The minimum direct gap and effective hole mass given here for 10 crystals that contain scandium come from SCAN calculations in VASP 6.6.1. Before these calculations, each structure was relaxed with PBE.

| crystal | structure | minimum direct gap (eV) | hole mass (mₑ) |
|---|---|---|---|
| ScInO3 | R3c | 3.160 | 1.9 |
| LaScAl2O6 | P-3m1 | 4.375 | 1.7 |
| YScAl2O6 | R32 | 4.510 | 0.9 |
| Sc2AlIn2N5 | I4mm | 0.934 | 0.6 |
| Sc3Al3In2N8 | Cm | 2.300 | 0.5 |
| YScAlN3 | C2/m | 1.570 | 0.4 |
| Y3Sc3AlN7 | R3m | 1.415 | 0.4 |
| ScAlSb2 | R3m | 1.491 | 0.4 |
| YSc2N3 | Immm | 0.973 | 0.4 |
| ScInAsN | P3m1 | 0.383 | 0.2 |

Where the minimum direct gap is larger, the effective hole mass is mostly larger as well. Against this, YScAlN3 has a larger minimum direct gap than Sc2AlIn2N5 (1.570 eV against 0.934 eV) but a smaller effective hole mass (0.4 mₑ against 0.6 mₑ). Likewise, the minimum direct gap of YScAl2O6 is larger than that of ScInO3 (4.510 eV against 3.160 eV), while its effective hole mass is smaller (0.9 mₑ against 1.9 mₑ). Of the crystals, 3 contain oxygen. Their mean effective hole mass is 1.5 mₑ, against 0.4 mₑ for the rest.